The maximum atomic spin moment and gap between filled and empty levels of silver-doped crystals

Using SIESTA with PBE, the maximum atomic spin moment and gap between filled and empty levels were computed for 9 silver-doped crystals. The table below summarises the results.

| crystal | crystal structure | defect | max. spin moment of an atom (μB) | gap between filled and empty levels (eV) |
|---|---|---|---|---|
| CaCdF4 | Pmmn | Ag-doped, cell of 24 atoms | 0.54 | 0.21 |
| CaF2 | Pnma | Ag-doped, cell of 24 atoms | 0.54 | 0.44 |
| SiO2 | C2 | Ag-doped, cell of 24 atoms | 0.35 | 0.42 |
| HfGeO4 | Cmmm | Ag-doped, cell of 24 atoms | 0.31 | 0.00 |
| Zn3CdO4 | Pm | Ag-doped, −1.5% biaxial strain in the (001) plane, cell of 32 atoms | 0.30 | 0.02 |
| MgZn2Cd2O5 | R3m | Ag-doped, cell of 30 atoms | 0.29 | 0.00 |
| GeO2 | C2 | Ag-doped, cell of 24 atoms | 0.21 | 0.00 |
| ZnGeN2 | R3m | Ag-doped, cell of 28 atoms | 0.20 | 0.00 |
| TiSi2O6 | C2 | Ag-doped, cell of 36 atoms | 0.18 | 0.00 |

For the 6 crystals in the table that contain oxygen, the maximum atomic spin moment averaged 0.27 μB. The remaining crystals averaged 0.43 μB. The table showed a tendency for the gap between filled and empty levels to be larger in crystals where the maximum atomic spin moment was larger. One exception was Ag-doped CaCdF4, whose maximum atomic spin moment of 0.54 μB was larger than the 0.35 μB of Ag-doped SiO2, while its gap between filled and empty levels, 0.21 eV, was smaller than that of Ag-doped SiO2, 0.42 eV.